Below are 10 carbon-doped crystals with their maximum gap near the Fermi level and maximum atomic spin moment. All values come from HSE06@PBE calculations run in GPAW 26.7.0. Before these calculations, all structures had been relaxed with PBE.

| crystal | crystal structure | defect | max. gap near the Fermi level (eV) | max. spin moment of an atom (μB) |
|---|---|---|---|---|
| AlN | wurtzite | C-doped, cell of 48 atoms | 3.452 | 0.17 |
| GaAl3N4 | Pm | C-doped, cell of 32 atoms | 2.981 | 0.18 |
| Si3N4 | P6_3/m | C-doped, cell of 42 atoms | 2.752 | 0.23 |
| ZnAl6SiN8 | Pm | C-doped, cell of 32 atoms | 2.615 | 0.17 |
| Zr3Hf3N4O6 | Cm | C-doped, cell of 32 atoms | 2.500 | 0.17 |
| Ge3N4 | P31c | C-doped, cell of 28 atoms | 2.489 | 0.25 |
| BaSiN2 | Cmce | C-doped, cell of 32 atoms | 2.219 | 0.18 |
| Hf3Ge3N8 | R3 | C-doped, cell of 28 atoms | 2.104 | 0.26 |
| HfGe5N8 | Pm | C-doped, cell of 28 atoms | 2.020 | 0.25 |
| GeSn2N4 | Pm | C-doped, cell of 28 atoms | 1.409 | 0.25 |

The maximum atomic spin moment and the maximum gap near the Fermi level tend to move in opposite directions: where the maximum atomic spin moment is larger, the maximum gap near the Fermi level is usually smaller. The tendency does not hold for C-doped GaAl3N4 and C-doped Zr3Hf3N4O6. With a maximum atomic spin moment of 0.18 μB against 0.17 μB, C-doped GaAl3N4 still has a maximum gap near the Fermi level of 2.981 eV, which is larger than the 2.500 eV of C-doped Zr3Hf3N4O6. Crystals that contain aluminium (3 of them) average 3.016 eV in maximum gap near the Fermi level, compared with 2.213 eV for the remaining entries. The maximum gap near the Fermi level is largest for C-doped AlN and smallest for C-doped GeSn2N4, with values of 3.452 eV and 1.409 eV.